The following table summarizes the Poisson's ratio, formation energy and Young's modulus calculated for 8 crystals of four elements, where every calculation used MACE-MPA-0+D3(BJ) in MACE.

| crystal | Poisson's ratio | formation energy (eV/atom) | Young's modulus (GPa) |
|---|---|---|---|
| TaNbAl2O8 (Cm) | 0.31 | -3.04 | 193.3 |
| Sr2HfSnO6 (P4/m) | 0.25 | -3.07 | 231.4 |
| Ti2BrN2Cl (Pmm2) | 0.22 | -1.64 | 77.7 |
| ScSb3Te4Se2 (R3m) | 0.27 | -0.49 | 44.4 |
| MgZnCdSe3 (P3m1) | 0.36 | -0.82 | 43.8 |
| Bi5SbTe8S (Cm) | 0.30 | -0.25 | 46.0 |
| CuSiBiS (R3m) | 0.35 | -0.05 | 56.3 |
| In2SiGeO7 (Cm) | 0.32 | -2.16 | 136.0 |

In general, a higher formation energy goes along with a lower Young's modulus in this set. This trend does not hold for every pair, however. Of CuSiBiS and MgZnCdSe3, CuSiBiS has the higher formation energy (-0.05 eV/atom against -0.82 eV/atom), yet its Young's modulus (56.3 GPa) is higher than that of MgZnCdSe3 (43.8 GPa).